The volume per atom, density and formation energy shown here for 12 crystals that contain silicon were obtained by calculation, with PBE as the method and CP2K as the program. Unlike the other columns, the mean atomic mass needs no calculation beyond the chemical formula.

| crystal | structure | volume per atom (Å³) | mean atomic mass (u) | density (g/cm³) | formation energy (eV/atom) |
|---|---|---|---|---|---|
| HfTiWMoSi4 | Pm | 15.520 | 77.31 | 8.3 | -0.290 |
| NiIrRuSi6 | I4mm | 14.764 | 57.83 | 6.5 | -0.330 |
| NbSi2Ge2C | Imm2 | 18.132 | 51.06 | 4.7 | 0.267 |
| Ta2Si3Ge | P4mm | 15.149 | 86.46 | 9.5 | -0.330 |
| WSi | WC type | 15.017 | 105.96 | 11.7 | -0.035 |
| Si3Sn5 | P3m1 | 30.255 | 84.73 | 4.7 | 0.214 |
| HfTi2NbSi8 | Amm2 | 15.071 | 49.32 | 5.4 | -0.523 |
| Pd5PtSi3 | Amm2 | 14.625 | 90.16 | 10.2 | -0.658 |
| ZrHf3Si2N2 | Pm | 15.052 | 88.86 | 9.8 | -1.152 |
| WSi2GeO8 | Pm | 9.263 | 36.72 | 6.6 | -2.053 |
| SiPb3 | R3m | 37.554 | 162.42 | 7.2 | 0.380 |
| CuPdSi4 | R-3m | 15.845 | 47.05 | 4.9 | -0.001 |

Of all the crystals listed, SiPb3 has the largest volume per atom (37.554 Å³) and WSi2GeO8 the smallest (9.263 Å³). On the whole, crystals with a higher formation energy also have a larger volume per atom, though the pattern is not without exceptions. WSi does not fit this tendency: its formation energy is higher than that of Ta2Si3Ge (-0.035 eV/atom against -0.330 eV/atom), yet its volume per atom is smaller (15.017 Å³ against 15.149 Å³). Another case runs against the tendency. NiIrRuSi6 has a higher formation energy than ZrHf3Si2N2, -0.330 eV/atom compared with -1.152 eV/atom, but its volume per atom of 14.764 Å³ is smaller than the 15.052 Å³ found for ZrHf3Si2N2.